In the following table, 15 crystals of space group P-62m are compared by their transverse speed of sound, bulk modulus, Poisson's ratio and formation energy, each value calculated with PET-OMat-S in UPET 0.3.1.

\begin{tabular}{lrrrr}
\hline
crystal & transverse speed of sound (km/s) & bulk modulus (GPa) & Poisson's ratio & formation energy (eV/atom) \\
\hline
Hf3As2S3 & 2.16 & 95.98 & 0.3310 & -1.0942 \\
Hf2NbMo3N6 & 4.22 & 312.43 & 0.2509 & -0.9144 \\
NbVCrN3 & 4.45 & 273.16 & 0.2951 & -0.8489 \\
Ti3Co3Si2Ge & 3.73 & 171.01 & 0.2832 & -0.7120 \\
NbCoSi & 3.53 & 199.05 & 0.3010 & -0.6237 \\
ZrHfAl2Au2 & 2.33 & 130.04 & 0.3068 & -0.6130 \\
YZnSi & 2.60 & 81.09 & 0.3102 & -0.5629 \\
Ti3Ta3SiGe2 & 3.02 & 168.34 & 0.2756 & -0.5454 \\
Ta6Si2B & 2.95 & 210.15 & 0.2610 & -0.5009 \\
TiMoGe & 2.90 & 168.88 & 0.3332 & -0.4245 \\
La2Zn6Sn3 & 2.05 & 60.62 & 0.2944 & -0.3767 \\
RuMoSi & 3.42 & 241.91 & 0.3128 & -0.3480 \\
Ni6Si2C & 3.32 & 218.17 & 0.3294 & -0.2848 \\
NiReP & 2.82 & 256.06 & 0.3257 & -0.2772 \\
Co9RhIr2 & 3.03 & 198.49 & 0.2701 & 0.0368 \\
\hline
\end{tabular}

No clear relation between formation energy and transverse speed of sound appears in this table. For NbCoSi, the formation energy is −0.6237 eV/atom and the transverse speed of sound is 3.53 km/s. For ZrHfAl2Au2, the formation energy is nearly the same at −0.6130 eV/atom, while the transverse speed of sound is clearly different at 2.33 km/s. Averaged over the 3 crystals that contain hafnium, the formation energy is −0.8739 eV/atom. For the remaining crystals the mean is −0.4557 eV/atom.